### The shear modulus, Debye temperature and density of crystals of two elements

What follows is a table of 11 crystals of two elements. For each, the shear modulus, Debye temperature and density come from calculations with AM05, carried out in VASP 6.6.1.

```
crystal     structure  shear modulus (GPa)  elastic Debye temperature (K)  density (g/cm³)
NaBr        NiAs type                 8.84                         185.77            3.084
Mg2Pb    antifluorite                19.96                         215.51            5.228
SiO2           P3_221                42.07                         559.82            2.486
Mg2Ge    antifluorite                43.42                         440.14            3.104
WS3         ReO3 type                43.82                         349.62            4.661
NiSi2        fluorite                54.34                         474.24            4.907
GaN          P6_3/mmc                89.41                         561.61            6.208
HfRu        CsCl type               107.33                         359.76           14.184
TiRu        CsCl type               119.11                         505.94            8.795
WO3         ReO3 type               130.95                         598.76            6.969
OsSi        CsCl type               151.62                         463.76           14.407
```

The shear modulus ranges from 8.84 GPa for NaBr up to 151.62 GPa for OsSi. As a rule of thumb, the density follows the shear modulus here. A crystal whose shear modulus is higher mostly has a density that is higher.

One exception is Mg2Ge. Its shear modulus of 43.42 GPa is higher than the 19.96 GPa of Mg2Pb, but its density, at 3.104 g/cm³, is lower than that of Mg2Pb, at 5.228 g/cm³. WO3 and HfRu also go against the trend. Although WO3 has the higher shear modulus of the two (130.95 GPa versus 107.33 GPa), the density of WO3 is lower: 6.969 g/cm³, compared with 14.184 g/cm³ for HfRu.